### Surface energy, ionisation energy and mean nearest-neighbour distance in films with (100) faces that contain phosphorus

I ran PBEsol calculations in VASP on 10 films with (100) faces that contain phosphorus to get their surface energy, ionisation energy and mean nearest-neighbour distance. The table gives the results.

```
crystal          crystal structure   film  surface energy (J/m²)  ionisation energy (eV)  mean nearest-neighbour distance (Å)
AlPO4(100)                     I-4  5.1 Å                  0.547                    8.43                                 1.58
Al2GaP3(100)                 I-4m2  7.7 Å                  0.947                    5.63                                 2.33
B3P2N(100)                    Imm2  7.5 Å                  1.346                    5.63                                 1.66
Al5As3P2(100)                I-4m2  7.9 Å                  0.860                    5.49                                 2.38
GaIn2AsP2(100)                Imm2  8.2 Å                  0.644                    5.10                                 2.45
Ga3As2P(100)                 I-4m2  5.9 Å                  0.792                    5.08                                 2.40
In5As2P3(100)                I-4m2  8.4 Å                  0.613                    5.07                                 2.55
Al5Sb2P3(100)                I-4m2  4.1 Å                  0.644                    4.97                                 2.37
In5SbAs2P2(100)              I-4m2  6.5 Å                  0.590                    4.72                                 2.60
Ga2InSbP2(100)               I-4m2  8.2 Å                  0.634                    4.70                                 2.44
```

In5SbAs2P2(100) has the largest mean nearest-neighbour distance in the table, 2.60 Å, and AlPO4(100) the smallest, 1.58 Å. Where the ionisation energy is higher, the mean nearest-neighbour distance tends to be smaller, with some exceptions. Compare GaIn2AsP2(100) with Al5Sb2P3(100): the first has the higher ionisation energy (5.10 eV against 4.97 eV) and still the larger mean nearest-neighbour distance (2.45 Å against 2.37 Å). A further exception appears when I compare In5As2P3(100) with Ga2InSbP2(100). In5As2P3(100) has the higher ionisation energy of the two, 5.07 eV against 4.70 eV, yet the mean nearest-neighbour distance of In5As2P3(100) is larger, with 2.55 Å against 2.44 Å for Ga2InSbP2(100).